# Calculated densities of states near the Fermi level of crystals of space group P6_3/mmc

The table below lists the densities of states near the Fermi level of 7 crystals of space group P6_3/mmc, calculated at the r2SCAN+SOC level with the unnamed plane-wave code. Relaxed structures from PBE served as the starting point for these calculations. Mean atomic mass is included for reference. It is set by the formula and is not a calculated quantity.

| crystal | DOS within 0.2 eV of the Fermi level (states/eV per atom) | mean atomic mass (u) |
|---|---|---|
| Hf2InC | 0.23 | 121.0 |
| Pt2Si3 | 0.27 | 94.9 |
| BaZrTe3 | 0.32 | 122.3 |
| Hf3Si2 | 0.53 | 118.3 |
| Hf3B2 | 0.59 | 111.4 |
| Hf3Ge2 | 0.71 | 136.1 |
| Cu3Pt2 | 0.88 | 116.2 |

Cu3Pt2 shows the highest density of states near the Fermi level in the table, at 0.88 states/eV per atom, whilst Hf2InC shows the lowest, at 0.23 states/eV per atom. Comparing mean atomic mass with density of states near the Fermi level across the table shows no obvious pattern.